For 6 crystals of four elements, the volume per atom and formation energy were calculated at the MACE-MPA-0 level using MACE. The results are collected in the following table.

| crystal | volume per atom (Å³) | formation energy (eV/atom) |
|---|---|---|
| Y4Pt4Ge3Sn (P-43m) | 23.037 | -0.934 |
| K2InCuCl6 (Fm-3m) | 26.328 | -1.417 |
| RbPH2O4 (P2_1/m) | 14.213 | -2.002 |
| Al2SnPbO6 (R3) | 11.367 | -2.206 |
| Ti2SnPbO6 (P4/mmm) | 12.424 | -2.388 |
| HfTiSi2O8 (I-4m2) | 10.515 | -3.128 |

Reading down the formation energy column, the highest value is that of Y4Pt4Ge3Sn, -0.934 eV/atom, and the lowest value is that of HfTiSi2O8, -3.128 eV/atom. A larger volume per atom mostly goes with a higher formation energy in this table. An exception: K2InCuCl6 has a larger volume per atom than Y4Pt4Ge3Sn (26.328 Å³ and 23.037 Å³), but the formation energy of K2InCuCl6, -1.417 eV/atom, is lower than that of Y4Pt4Ge3Sn, -0.934 eV/atom.